Comparing formation energy and band gap across crystals of space group P4/nmm that contain selenium

We calculated the formation energy and band gap of 7 crystals of space group P4/nmm that contain selenium with PBE. The calculations were run in GPAW 26.7.0. The results are in the table. We did not calculate the mean atomic mass. It comes directly from the formula of each crystal.

```
crystal   mean atomic mass (u)  formation energy (eV/atom)  band gap (eV)
SrAgSeF                  73.36                     -2.0263           1.03
SrAgSeCl                 77.48                     -1.4189           1.07
SrAgSeBr                 88.59                     -1.2443           0.71
SrAgHSe                  68.87                     -0.7807           1.13
SnPbSe2                 120.96                     -0.4890           0.00
NaAuSe                   99.64                     -0.4573           0.00
Ta2Se                   146.96                     -0.4502           0.00
```

In most cases, a higher mean atomic mass goes with a smaller band gap. There may be exceptions. Compare SrAgSeCl with SrAgSeF. The mean atomic mass is higher for SrAgSeCl (77.48 u) than for SrAgSeF (73.36 u). But the band gap of SrAgSeCl (1.07 eV) is larger than that of SrAgSeF (1.03 eV).